Computed band gaps for crystals that contain boron

For 17 crystals that contain boron, the table gives the band gaps as WC calculations in SIESTA 5.4.2 yield them. All calculations start from structures that r2SCAN had already relaxed. We derive the mean atomic mass from the formula rather than from the calculations.

```
crystal        structure  band gap (eV)  mean atomic mass (u)
BaAlBO3F2          P-62c           6.36                    33
Al5BN6              P3m1           4.30                    19
Al3GaB2N6           P3m1           3.74                    21
Sc2BN3              P3m1           1.78                    24
B3As2P              Imm2           1.15                    36
Ga2BP3             I-4m2           0.62                    41
FeB2                Pnma           0.45                    26
In2BN3              P3m1           0.27                    47
B3As2N              Imm2           0.26                    33
In5BN6                R3           0.20                    56
InBP2              P-4m2           0.00                    47
LaNiBN            P4/nmm           0.00                    56
In5BN6              P3m1           0.00                    56
OsB2                Pmmn           0.00                    71
In2B2AsP3            R3m           0.00                    52
Al2InB3Sb3As3         Cm           0.00                    66
LuB2C2            P4/mbm           0.00                    44
```

Averaged over the 4 crystals that contain aluminium, the band gap comes to 3.60 eV, compared with 0.36 eV for the rest. On the whole, the mean atomic mass falls as the band gap rises: where the band gap is larger, the mean atomic mass is mostly lower. In5BN6 (R3) and LuB2C2 run against this trend: In5BN6 (R3) has the larger band gap (0.20 eV against 0.00 eV), yet its mean atomic mass is higher, 56 u against 44 u.